Crystals of space group R3m that contain selenium: band gap and density

For 9 crystals of space group R3m that contain selenium, the following table gives the band gap and density as calculated with AM05 in VASP 6.6.1. We did not calculate the mean atomic mass. It is simply worked out from the chemical formula. In general, AM05 underestimates band gaps compared with measurements.

| crystal | band gap (eV) | mean atomic mass (u) | density (g/cm³) |
|---|---|---|---|
| InAgSeS | 0.0 | 83 | 6.758 |
| Hg4Te3Se | 0.0 | 158 | 7.813 |
| GaTlSeS | 0.0 | 96 | 7.140 |
| InTlSeS | 0.2 | 108 | 7.093 |
| Pb7Se3S4 | 0.3 | 130 | 7.987 |
| GeSe | 0.3 | 76 | 5.708 |
| ZnCdSe2 | 0.7 | 84 | 5.458 |
| VCu3Se3S | 0.8 | 64 | 5.109 |
| VCu3SeS3 | 1.0 | 52 | 4.412 |

On the whole, crystals with a higher density have a smaller band gap, though not every pair follows this. Not all crystals follow this pattern. The density is higher for Pb7Se3S4 (7.987 g/cm³) than for InAgSeS (6.758 g/cm³), whereas the band gap of Pb7Se3S4 (0.3 eV) is larger than that of InAgSeS (0.0 eV).